Below are 7 crystals that contain scandium. The columns give their elastic constant C12 and Debye temperature. These values come from PET-OMAD-S calculations in UPET 0.3.1. The column for mean atomic mass needs no calculation. It follows directly from the formula.

<table>
<tr><th>crystal</th><th>structure</th><th>C12 (GPa)</th><th>elastic Debye temperature (K)</th><th>mean atomic mass (u)</th></tr>
<tr><td>Y3Sc2InSb6</td><td>P3m1</td><td>37.49</td><td>231.23</td><td>100.17</td></tr>
<tr><td>NaScTeS</td><td>R3m</td><td>21.85</td><td>295.92</td><td>56.90</td></tr>
<tr><td>Sc2AlInN4</td><td>P3m1</td><td>114.73</td><td>455.77</td><td>35.97</td></tr>
<tr><td>Sc3GaO</td><td>Pm-3m</td><td>59.12</td><td>488.38</td><td>44.12</td></tr>
<tr><td>ScAlP2</td><td>R-3m</td><td>63.62</td><td>509.87</td><td>33.47</td></tr>
<tr><td>Sc2AlIn2N5</td><td>R3m</td><td>120.57</td><td>651.27</td><td>41.66</td></tr>
<tr><td>YSc3InN5</td><td>R3m</td><td>102.88</td><td>671.40</td><td>40.86</td></tr>
</table>

Of all crystals here, YSc3InN5 has the highest Debye temperature. Its value is 671.40 K. The lowest Debye temperature is that of Y3Sc2InSb6, at 231.23 K. Crystals with a higher Debye temperature mostly have a higher elastic constant C12 as well. This is a tendency, not a strict rule. Compare ScAlP2 with Sc2AlInN4. The Debye temperature is higher for ScAlP2, at 509.87 K against 455.77 K. The elastic constant C12 of ScAlP2, 63.62 GPa, is nevertheless lower than that of Sc2AlInN4, 114.73 GPa. The 3 crystals that contain nitrogen have a mean Debye temperature of 592.81 K. The remaining crystals average 381.35 K. Whether each of these crystals can be made remains open. Such calculations do not answer it. Some exist only on paper.